Calculated mean nearest-neighbour distance, density and maximum zone-centre phonon frequency without LO shift of crystals that contain mercury

For 10 crystals that contain mercury, the table gives the mean nearest-neighbour distance, density and maximum zone-centre phonon frequency without LO shift, all calculated in the unnamed code at the r2SCAN+D3(BJ) level.

| crystal | structure | mean nearest-neighbour distance (Å) | density (g/cm³) | max. phonon at Γ, no LO shift (cm⁻¹) |
|---|---|---|---|---|
| HgH3CSO3 | C2/c | 1.38 | 4.42 | 3178.1 |
| HgO | Pnma | 2.03 | 11.06 | 592.3 |
| CdHg3O4 | Pm | 2.05 | 10.55 | 585.8 |
| Mg4Hg2Te3Se3 | P3m1 | 2.65 | 5.13 | 311.1 |
| Hg3SeS2 | Imm2 | 2.57 | 7.71 | 276.1 |
| Hg3TeS2 | I-4m2 | 2.61 | 7.70 | 250.5 |
| CdHgCl4 | C2/m | 2.65 | 4.98 | 226.4 |
| HgSe | P3_221 | 2.52 | 8.80 | 223.1 |
| Cd4Hg2Te3Se3 | P3m1 | 2.70 | 6.44 | 193.6 |
| MgHgBi | half-Heusler | 3.00 | 8.64 | 128.7 |

The maximum zone-centre phonon frequency without LO shift and the mean nearest-neighbour distance mostly move in opposite directions, so a higher maximum zone-centre phonon frequency without LO shift usually means a smaller mean nearest-neighbour distance. Mg4Hg2Te3Se3 doesn't follow this tendency: its maximum zone-centre phonon frequency without LO shift is higher than that of HgSe (311.1 cm⁻¹ against 223.1 cm⁻¹), yet its mean nearest-neighbour distance is larger (2.65 Å against 2.52 Å). At 3178.1 cm⁻¹, the maximum zone-centre phonon frequency without LO shift of HgH3CSO3 is the highest maximum zone-centre phonon frequency without LO shift here. The lowest maximum zone-centre phonon frequency without LO shift is that of MgHgBi, at 128.7 cm⁻¹.